### Calculated mean nearest-neighbour distance, Poisson's ratio and maximum zone-centre phonon frequency without LO shift for elemental crystals

The rows hold 7 elemental crystals. Their mean nearest-neighbour distance, Poisson's ratio and maximum zone-centre phonon frequency without LO shift are calculated values, obtained with PBE in Quantum ESPRESSO 7.5.

```
crystal  structure  mean nearest-neighbour distance (Å)  Poisson's ratio  max. phonon at Γ, no LO shift (cm⁻¹)
Pd             hcp                                2.769            0.401                                207.33
C          diamond                                1.546            0.071                               1294.04
Ge         diamond                                2.493            0.203                                273.36
Be             hcp                                2.212            0.057                                691.25
Sn         diamond                                2.881            0.261                                174.45
Mg             hcp                                3.164            0.277                                246.39
Si         diamond                                2.368            0.213                                502.89
```

Where the mean nearest-neighbour distance is larger, the Poisson's ratio is mostly higher too. Exceptions exist. Take Ge: its mean nearest-neighbour distance, 2.493 Å, is larger than that of Si, 2.368 Å. Yet its Poisson's ratio, 0.203, is lower than that of Si, 0.213. At the top for Poisson's ratio stands Pd, with 0.401. At the bottom stands Be, with 0.057.